# Calculated substitution energy, maximum gap near the Fermi level and change in volume per atom of sulfur-doped crystals

The table below lists the substitution energy, maximum gap near the Fermi level and change in volume per atom of 9 sulfur-doped crystals. All values were calculated with r2SCAN in VASP.

| crystal | crystal structure | defect | substitution energy (eV) | max. gap near the Fermi level (eV) | change in volume (%) |
|---|---|---|---|---|---|
| Sc5AlN6 | P2/m | S-doped, cell of 24 atoms | 1.89 | 0.51 | 4.38 |
| LiF | rock salt | S-doped, cell of 54 atoms | 8.22 | 7.13 | 5.30 |
| RbBr | rock salt | S-doped, cell of 32 atoms | 3.43 | 3.85 | −0.25 |
| ZrCoSb | half-Heusler | S-doped, cell of 24 atoms | 1.20 | 1.18 | −1.92 |
| GaB2N3 | Imm2 | S-doped, cell of 30 atoms | 4.75 | 2.36 | 5.10 |
| BN | wurtzite | S-doped, cell of 36 atoms | 8.92 | 4.58 | 4.35 |
| Al2GaF9 | Cmmm | S-doped, cell of 24 atoms | 7.05 | 2.28 | 5.12 |
| Al3InSb2AsP | Pmm2 | S-doped, cell of 32 atoms | 0.55 | 0.68 | −0.33 |
| ZrSe2 | Pca2_1 | S-doped, cell of 24 atoms | −0.36 | 0.91 | −1.00 |

Where the substitution energy is higher, the change in volume per atom is mostly larger too. The tendency does not hold for S-doped BN and S-doped GaB2N3: S-doped BN has the higher substitution energy, 8.92 eV against 4.75 eV, but a smaller change in volume per atom, 4.35 % against 5.10 %.

All defects are taken as neutral. The energies are given for atoms exchanged with the pure elements.